Using MACE-MPA-0 as implemented in MACE, the Poisson's ratio, longitudinal speed of sound and maximum zone-centre phonon frequency without LO shift of 12 crystals of space group Immm were calculated. The results are shown below. The calculations say nothing about whether all of these crystals can be made. A number of them are known only in theory.

```
crystal	Poisson's ratio	longitudinal speed of sound (km/s)	max. phonon at Γ, no LO shift (cm⁻¹)
SnPb2TeSe2	0.2991	3.0	121
Ni2Au	0.3546	4.2	219
MgMn3F8	0.3410	5.9	418
Hf2TiNb2N5	0.3272	6.3	577
Nb2CoSi2	0.2427	7.4	404
Nb2NiSi2	0.2521	7.4	392
Zr2VN3	0.2829	7.4	526
SiGeSn2O8	0.2645	7.6	777
LuSc2N3	0.1771	7.6	552
Mg4ZnO5	0.2316	8.3	564
ZrTi4N5	0.2622	8.7	591
Si2GeSnO8	0.2519	8.8	874
```

Crystals with a higher longitudinal speed of sound mostly also have a higher maximum zone-centre phonon frequency without LO shift. For Nb2CoSi2 (longitudinal speed of sound 7.4 km/s, maximum zone-centre phonon frequency without LO shift 404 cm⁻¹) and Hf2TiNb2N5 (longitudinal speed of sound 6.3 km/s, maximum zone-centre phonon frequency without LO shift 577 cm⁻¹), the tendency fails: the higher longitudinal speed of sound belongs to Nb2CoSi2, yet its maximum zone-centre phonon frequency without LO shift is lower. Likewise, Nb2NiSi2 has a higher longitudinal speed of sound than MgMn3F8 (7.4 km/s and 5.9 km/s), and yet the maximum zone-centre phonon frequency without LO shift of Nb2NiSi2, 392 cm⁻¹, is lower than that of MgMn3F8, 418 cm⁻¹. The maximum zone-centre phonon frequency without LO shift ranges from 121 cm⁻¹ for SnPb2TeSe2 to 874 cm⁻¹ for Si2GeSnO8. Averaged over the 3 crystals that contain oxygen, the maximum zone-centre phonon frequency without LO shift is 738 cm⁻¹, compared with 422 cm⁻¹ for the rest.